**Data: Fermi velocity, density, volume per atom and density of states near the Fermi level of crystals with the fcc structure**

The table lists Fermi velocity, density, volume per atom and density of states near the Fermi level for 8 crystals with the fcc structure, calculated with MS2 in GPAW 26.7.0.

| crystal | mean Fermi velocity (×10⁵ m/s) | density (g/cm³) | volume per atom (Å³) | DOS within 0.2 eV of the Fermi level (states/eV per atom) |
|---|---|---|---|---|
| Ca | 4.303 | 1.6 | 42.206 | 1.02 |
| Ru | 6.986 | 12.5 | 13.415 | 1.03 |
| Cu | 10.983 | 9.3 | 11.293 | 0.30 |
| Li | 8.197 | 0.6 | 19.946 | 0.48 |
| Rh | 6.407 | 12.5 | 13.677 | 1.19 |
| Ir | 8.172 | 22.9 | 13.920 | 0.86 |
| Ta | 5.792 | 16.5 | 18.183 | 1.18 |
| Ba | 2.309 | 3.5 | 65.528 | 1.61 |

Crystals with a higher Fermi velocity mostly have a smaller volume per atom. The tendency does not hold for Li and Rh. Although the Fermi velocity of Li (8.197 ×10⁵ m/s) is higher than that of Rh (6.407 ×10⁵ m/s), its volume per atom (19.946 Å³) is larger than that of Rh (13.677 Å³). Of the crystals listed, Ba has the largest volume per atom and Cu the smallest.